Here we give the lattice parameter a, band gap and formation energy of 8 crystals of space group P3m1 that contain nitrogen. The values come from LAK calculations in VASP. The mean atomic mass is not a calculated result. It follows from the formula.

```
crystal   mean atomic mass (u)  a (Å)  band gap (eV)  formation energy (eV/atom)
ScAl2N3                   23.5   3.21          3.564                       -1.55
In3BN4                    51.4   3.41          0.512                        0.06
AlGaAsN                   46.4   3.57          0.000                       -0.40
HfTi4VN6                  42.1   3.05          0.000                       -1.67
ScAlN2                    25.0   3.33          3.629                       -1.61
YAl2N3                    30.8   3.29          2.892                       -1.34
ScGaN2                    35.7   3.40          2.707                       -1.20
Al3AsN2                   30.6   3.36          0.000                       -0.78
```

The lattice parameter a is largest for AlGaAsN (3.57 Å) and smallest for HfTi4VN6 (3.05 Å). The table shows a trend. When the lattice parameter a is larger, the formation energy is mostly higher too. Among the departures from this tendency is AlGaAsN. Its lattice parameter a of 3.57 Å exceeds the 3.41 Å of In3BN4, whereas its formation energy (-0.40 eV/atom) is lower than the 0.06 eV/atom found for In3BN4.